### Crystals of three elements and their band gaps

The numbers below are calculated, not measured. They give band gaps for 10 crystals of three elements, from HSE06@PBE runs in GPAW. The structures were relaxed with PBE+D3(BJ) before these calculations. The mean atomic mass follows from the formula alone. The calculations don't give it.

```
crystal,structure,mean atomic mass (u),band gap (eV)
W2Se3S,C2/m,106.11,1.2
ZrHf2Se6,C2/m,102.45,1.0
Mg2Br3Cl,P2/m,53.96,5.8
InAuCl4,C2/m,75.60,2.0
Ga2PBr,R3m,62.58,1.7
LiInO2,P4/nmm,38.44,2.6
MgHgI4,P2_1/m,122.08,2.5
Bi2Te2Se,R3m,150.43,0.7
WMoSe4,C2/m,99.28,1.2
ZrHfF8,P2,42.17,8.5
```

Band gap and mean atomic mass tend to go opposite ways. Where the band gap is larger, the mean atomic mass is usually lower. Compare MgHgI4 with WMoSe4. MgHgI4 has a larger band gap (2.5 eV against 1.2 eV). Its mean atomic mass, though, is higher: 122.08 u against 99.28 u.

For band gap, ZrHfF8 is at the top with 8.5 eV. Bi2Te2Se is at the bottom with 0.7 eV. The mean band gap is 1.0 eV for the 4 crystals that contain selenium. For all others it is 3.9 eV.